### Minimum direct gap, surface energy, electron affinity and ionisation energy for a set of films that contain oxygen

The table lists the minimum direct gap, surface energy, electron affinity and ionisation energy of 16 films that contain oxygen. All values were calculated with PBEsol in GPAW 26.7.0.

| crystal | crystal structure | film | minimum direct gap (eV) | surface energy (J/m²) | electron affinity (eV) | ionisation energy (eV) |
|---|---|---|---|---|---|---|
| NaClO4(001) | Cmcm | 3.6 Å | 5.976 | 0.1 | 1.812 | 7.4 |
| SrSO3(010) | P2_1/m | 7.9 Å | 3.973 | 0.6 | 1.767 | 5.7 |
| SrHfO3(100) | I4/mcm | 8.6 Å | 3.761 | 1.4 | 2.309 | 6.0 |
| NbAlO4(100) | C2/m | 17.4 Å | 3.272 | 1.5 | 4.518 | 7.7 |
| SrHf2PbO6(100) | I-42m | 11.4 Å | 2.931 | 1.3 | 2.798 | 5.7 |
| HfGeO4(001) | P2/c | 4.9 Å | 2.630 | 1.2 | 3.155 | 5.8 |
| BaLa2ZrO6(001) | P2_1/c | 9.0 Å | 2.619 | 0.8 | 1.756 | 4.3 |
| MgZnO2(100) | Pmn2_1 | 6.5 Å | 2.256 | 1.2 | 3.565 | 5.8 |
| MgGeO3(100) | Pnma | 7.7 Å | 2.077 | 1.5 | 4.497 | 6.5 |
| NbVO5(010) | Cm | 9.3 Å | 1.786 | 0.7 | 5.042 | 6.7 |
| K2HgO2(100) | I4/mmm | 7.8 Å | 1.401 | 0.4 | 1.446 | 2.8 |
| ZnO(10-10) | wurtzite | 5.6 Å | 1.277 | 0.9 | 4.617 | 5.9 |
| GeSnO4(010) | P2_1/c | 9.8 Å | 1.233 | 1.4 | 6.475 | 7.7 |
| ZnCdO2(100) | Pmn2_1 | 5.1 Å | 1.014 | 0.9 | 4.792 | 5.8 |
| SnO2(110) | rutile | 16.8 Å | 0.805 | 1.2 | 6.689 | 7.4 |
| Mg4ZnO5(100) | C2/m | 4.3 Å | 0.569 | 3.1 | 3.866 | 4.4 |

The electron affinity mostly follows the ionisation energy. A higher ionisation energy usually comes with a larger electron affinity. Compare NaClO4(001) with ZnCdO2(100). With 7.4 eV against 5.8 eV, NaClO4(001) has the higher ionisation energy. Its electron affinity, however, is smaller, at 1.812 eV against 4.792 eV. Compare SrHfO3(100) and ZnO(10-10). Their ionisation energies nearly match at 6.0 eV and 5.9 eV, while their electron affinities are 2.309 eV and 4.617 eV. At one end of the electron affinity column stands SnO2(110) with 6.689 eV. At the other end stands K2HgO2(100) with 1.446 eV.